Below you will find 6 crystals with the fcc structure, together with their Sommerfeld coefficient, maximum lasting d-shell moment and quasiparticle mass enhancement. These numbers were calculated using w2dynamics and PBEsol+DMFT. A separate method, r2SCAN, was used to relax the crystal structures before these calculations were run. DMFT describes the paramagnet at 600 K.

```
crystal  Sommerfeld coefficient γ (mJ/(K²·mol of atoms))  max. lasting moment of a d shell (μB)  mass enhancement
Mo                                                   3.4                                   0.12             1.132
Nb                                                   3.9                                   0.15             1.137
Ru                                                   3.1                                   0.14             1.223
Mn                                                   6.2                                   0.59             1.774
Co                                                  13.0                                   0.73             2.191
Ni                                                  22.5                                   0.32             2.246
```

The largest maximum lasting d-shell moment in this table is that of Co, 0.73 μB, while the smallest is that of Mo, 0.12 μB. There is a tendency here: the larger the maximum lasting d-shell moment, the larger the Sommerfeld coefficient. It does not hold for every pair. Compare Ru with Mo. Although Ru has the larger maximum lasting d-shell moment of the two (0.14 μB and 0.12 μB), its Sommerfeld coefficient of 3.1 mJ/(K²·mol of atoms) is smaller than the 3.4 mJ/(K²·mol of atoms) of Mo.